The table below lists the outward shift of the neighbours and maximum gap near the Fermi level of 6 point defects in crystals that contain nickel, calculated with PBEsol in GPAW.

```json
[
  {"crystal": "K2NiF4", "crystal structure": "I4/mmm", "defect": "F vacancy (next to 1 Ni), cell of 27 atoms", "mean outward shift of neighbours (Å)": -0.117, "max. gap near the Fermi level (eV)": 0.351},
  {"crystal": "YNiBi", "crystal structure": "half-Heusler", "defect": "Bi-on-Y antisite, cell of 24 atoms", "mean outward shift of neighbours (Å)": -0.013, "max. gap near the Fermi level (eV)": 0.208},
  {"crystal": "NiPtF6", "crystal structure": "R-3", "defect": "Pt vacancy, cell of 31 atoms", "mean outward shift of neighbours (Å)": 0.164, "max. gap near the Fermi level (eV)": 0.274},
  {"crystal": "Mg3NiF8", "crystal structure": "P2/m", "defect": "F vacancy (site 1 of 4), cell of 23 atoms", "mean outward shift of neighbours (Å)": 0.187, "max. gap near the Fermi level (eV)": 0.747},
  {"crystal": "Mn3NiF8", "crystal structure": "P2/m", "defect": "Mn vacancy (site 2 of 2), cell of 23 atoms", "mean outward shift of neighbours (Å)": 0.198, "max. gap near the Fermi level (eV)": 0.401},
  {"crystal": "MnNiF4", "crystal structure": "Cmmm", "defect": "Ni vacancy, cell of 23 atoms", "mean outward shift of neighbours (Å)": 0.215, "max. gap near the Fermi level (eV)": 0.478}
]
```

As a rule, a larger maximum gap near the Fermi level goes with a larger outward shift of the neighbours in this table, with some exceptions. This does not hold for the F vacancy in K2NiF4 and the Bi-on-Y antisite in YNiBi. Although the F vacancy in K2NiF4 has a larger maximum gap near the Fermi level, 0.351 eV against 0.208 eV, its outward shift of the neighbours of -0.117 Å is smaller than the -0.013 Å of the Bi-on-Y antisite in YNiBi. The Ni vacancy in MnNiF4 has the largest outward shift of the neighbours in the table, 0.215 Å, and the F vacancy in K2NiF4 the smallest, -0.117 Å.